### How crystals that contain magnesium compare: band gaps

Here are 13 crystals that contain magnesium with their band gaps. None of these numbers were measured. They come from G0W0@PBE calculations run in ABINIT 10.8.3. The structures themselves were not relaxed here. That was done before, with PBEsol. No calculation went into the mean atomic mass. The formula determines it.

\begin{tabular}{lrrr}
\hline
crystal & structure & band gap (eV) & mean atomic mass (u) \\
\hline
NaMgF3 & cubic perovskite & 10.400 & 20.9 \\
MgS & NiAs type & 4.887 & 28.2 \\
MgZnS2 & P-4m2 & 4.002 & 38.5 \\
MgZn2O3 & P-3m1 & 3.406 & 33.8 \\
MgCdSeS & P3m1 & 2.987 & 61.9 \\
Mg2ZnS3 & P-3m1 & 2.743 & 35.0 \\
MgCdTe2 & P-4m2 & 2.501 & 98.0 \\
MgAl2C2 & P-3m1 & 2.370 & 20.5 \\
MgCd2SeS2 & P3m1 & 1.946 & 65.4 \\
NaMgAs & P4/nmm & 1.694 & 40.7 \\
MgCd2Te2Se & P3m1 & 1.629 & 97.2 \\
CaMg2Sb2 & P-3m1 & 1.428 & 66.4 \\
MgPbTeSe & Pmm2 & 0.423 & 109.5 \\
\hline
\end{tabular}

NaMgF3 has the largest band gap in the table, at 10.400 eV. MgPbTeSe has the smallest, at 0.423 eV. There is a clear trend. A higher mean atomic mass tends to come with a smaller band gap. A few crystals may break it. The tendency does not hold for MgZnS2 and MgAl2C2. With 38.5 u against 20.5 u, MgZnS2 has the higher mean atomic mass, but with 4.002 eV against 2.370 eV, its band gap is larger. MgCdTe2 breaks the pattern too when set beside NaMgAs. It has the higher mean atomic mass of the two, 98.0 u against 40.7 u. Its band gap of 2.501 eV is still larger than the 1.694 eV found for NaMgAs. By mean atomic mass, NaMgF3 and MgAl2C2 are almost twins, at 20.9 u and 20.5 u. By band gap they are not. It is 10.400 eV for NaMgF3 and 2.370 eV for MgAl2C2.